**Table: net spin moment per atom, band gap on the k-point mesh and volume per atom of crystals that contain barium**

We calculated net spin moment per atom, band gap on the k-point mesh and volume per atom for 12 crystals that contain barium. The method was PBE+U and the program was VASP. The results are collected in the table below. A gap below 0.1 eV counts as zero. We should keep one limit in mind. These calculations cannot tell us whether every crystal here can actually be made, and some exist only on paper.

| crystal | net moment per atom (μB) | gap on the k-point mesh (eV) | volume per atom (Å³) |
|---|---|---|---|
| KBa3V4O12 (Pmmm) | 0.150 | 0.00 | 12.44 |
| Ba2YMn3O8 (P4/mmm) | 0.857 | 0.00 | 13.26 |
| BaMnP2O7 (P-1) | 0.000 | 4.08 | 13.91 |
| Ba4V3O10 (Fmm2) | 0.176 | 0.46 | 14.09 |
| BaY2MnO5 (I4/mcm) | 0.000 | 2.84 | 14.27 |
| Ba3CoSb2O9 (P6_3/mmc) | 0.200 | 1.99 | 14.82 |
| BaCrOF4 (Fdd2) | 0.286 | 1.07 | 14.84 |
| Ba3MnZnO6 (R-3c) | 0.000 | 2.24 | 15.35 |
| Ba4Fe3F14 (P-62m) | 0.190 | 3.71 | 16.29 |
| Ba6Gd2Al4O15 (C2) | 0.519 | 3.98 | 16.33 |
| BaSrCrO4 (Pna2_1) | 0.286 | 1.87 | 16.98 |
| Ba2GdInTl10 (Immm) | 0.000 | 0.00 | 32.39 |

The net spin moment per atom and the band gap on the k-point mesh show no clear relation in this table.